## Computed minimum direct gaps across crystals of three elements

Collected here are the minimum direct gaps of 8 crystals of three elements, as obtained from LAK calculations in VASP. Prior to the calculations reported here, each structure was relaxed with r2SCAN+D3(BJ). As for the mean atomic mass, it follows from the formula rather than from the calculations.

| crystal | structure | mean atomic mass (u) | minimum direct gap (eV) |
|---|---|---|---|
| Sb4Te5Se | C2/m | 120.40 | 0.177 |
| MoTe4Br | P-1 | 114.38 | 1.103 |
| In4Se3S | P3m1 | 91.03 | 1.282 |
| ZrSnSe4 | P-3m1 | 87.64 | 1.509 |
| ZnSn3O4 | Pmm2 | 60.69 | 1.852 |
| WSeS | R3m | 98.29 | 1.924 |
| AlB3N4 | C2/m | 14.43 | 3.706 |
| MgZnCl4 | P-4m2 | 38.58 | 5.038 |

MgZnCl4 has the largest minimum direct gap in the table, 5.038 eV, and Sb4Te5Se the smallest minimum direct gap, 0.177 eV. On the whole, a higher mean atomic mass goes with a smaller minimum direct gap in this table. WSeS and ZrSnSe4 run against this tendency: the mean atomic mass of WSeS is higher (98.29 u against 87.64 u), yet its minimum direct gap is larger (1.924 eV against 1.509 eV).